Films with (11-20) faces: computed electron affinity, ionisation energy and minimum direct gap

The table lists 13 films with (11-20) faces. For each, the electron affinity, ionisation energy and minimum direct gap come from PBE calculations run in GPAW. The crystal structures had been relaxed with PBEsol before these calculations.

```
crystal              crystal structure                    film  electron affinity (eV)  ionisation energy (eV)  minimum direct gap (eV)
Li2BrCl(11-20)                    P3m1                  16.0 Å                     1.9                    7.16                      5.3
BN(11-20)                     wurtzite                  12.7 Å                     2.7                    6.69                      4.3
ScAlO3(11-20)                      R3c                  10.1 Å                     2.9                    6.71                      3.9
TiSiGeC(11-20)                    P3m1                   3.6 Å                     3.2                    3.41                      0.2
GaInAs2(11-20)                    P3m1                   4.1 Å                     3.7                    5.39                      1.7
Sn2PbTe2Se(11-20)                 P3m1                   8.8 Å                     3.7                    4.38                      0.8
Ga2In2SbAsP2(11-20)                  –  8 Å, Sb at the surface                     3.7                    5.01                      1.5
Cd2HgTe2Se(11-20)                 P3m1                   6.7 Å                     3.9                    5.16                      1.3
SnPbTe2(11-20)                    R-3m                   9.0 Å                     3.9                    4.53                      0.7
InBP2(11-20)                      P3m1                   7.2 Å                     4.2                    4.82                      0.9
In2CS(11-20)                       R3m                   5.7 Å                     4.3                    4.73                      0.5
HgSe(11-20)                   wurtzite                  10.9 Å                     4.7                    5.33                      0.6
Ga3AsP2(11-20)                    P3m1                   5.8 Å                     4.9                    5.26                      0.6
```

The electron affinity is largest for Ga3AsP2(11-20) (4.9 eV) and smallest for Li2BrCl(11-20) (1.9 eV). In most cases, the crystal with the larger electron affinity has the smaller minimum direct gap. Compare InBP2(11-20) with TiSiGeC(11-20): electron affinity 4.2 eV against 3.2 eV, minimum direct gap 0.9 eV against 0.2 eV. The electron affinity of InBP2(11-20) is larger, and still its minimum direct gap is larger.